Table: mean nearest-neighbour distance and elastic constant C44 for crystals that contain zinc

This table holds the mean nearest-neighbour distance and elastic constant C44 for 9 crystals that contain zinc. None of it is measured: the numbers were computed with Stillinger-Weber, using LAMMPS. Keep in mind that the mean atomic mass is fixed by the formula and is not an output of the calculations.

```
crystal       structure  mean atomic mass (u)  mean nearest-neighbour distance (Å)  C44 (GPa)
Zn4CdTeSe4          R3m                  81.7                               2.4997      22.73
ZnHg2Te2S          P3m1                 125.6                               2.5719      17.55
Zn3Cd2HgSe6        P3m1                  91.3                               2.5069      21.65
Zn4CdTeS4           R3m                  63.0                               2.3981      28.85
Zn4Cd4Te7Se        P3m1                 105.2                               2.6261      19.23
Zn8TeSe7            R3m                  75.2                               2.4642      24.33
Zn6CdTe4Se3         R3m                  89.4                               2.5466      21.23
Zn5Hg2TeS6          R3m                  74.9                               2.4026      24.76
Zn3Cd2Te2Se3        R3m                  91.3                               2.5454      23.25
```

- No crystal in the table has an elastic constant C44 above that of Zn4CdTeS4 (28.85 GPa) or below that of ZnHg2Te2S (17.55 GPa).
- Crystals with a higher elastic constant C44 tend to have a smaller mean nearest-neighbour distance, though this is a tendency and not a strict rule.
- An exception to watch for is Zn4Cd4Te7Se. Its elastic constant C44 of 19.23 GPa is above the 17.55 GPa of ZnHg2Te2S, and still its mean nearest-neighbour distance (2.6261 Å) is larger than that of ZnHg2Te2S (2.5719 Å).